### Computed formation energy and volume per atom of selected crystals that contain tin

For 7 crystals that contain tin, the formation energy and volume per atom given here were calculated with PBEsol, using VASP. The mean atomic mass in the table is not a result of the calculations but follows directly from the chemical formula.

| crystal | structure | mean atomic mass (u) | formation energy (eV/atom) | volume per atom (Å³) |
|---|---|---|---|---|
| Cs2Rb2Au7Sn2 | R3m | 157.9 | -0.31 | 30.2 |
| SnPb6S7 | R-3 | 113.3 | -0.54 | 25.4 |
| K2SnPbO4 | P-6m2 | 58.5 | -1.23 | 19.9 |
| Ba3SrSn4O12 | Im-3m | 58.3 | -2.31 | 14.0 |
| ZrHf2SnO8 | C2/m | 57.9 | -3.06 | 10.7 |
| SiGeSnPbO8 | P2 | 46.2 | -1.69 | 10.5 |
| ZrSnO4 | I4_1md | 45.7 | -2.60 | 12.5 |

Taken as a whole, the data suggest that a higher mean atomic mass is usually accompanied by a larger volume per atom. One departure from this pattern concerns ZrHf2SnO8 and ZrSnO4. The mean atomic mass of ZrHf2SnO8 is higher (57.9 u against 45.7 u), while its volume per atom is smaller (10.7 Å³ against 12.5 Å³). For K2SnPbO4 and ZrHf2SnO8 the mean atomic mass is nearly identical (58.5 u and 57.9 u), while the volume per atom differs noticeably (19.9 Å³ and 10.7 Å³).

Whether each of these crystals can actually be synthesized is not shown by such calculations. Some are known only as hypothetical structures.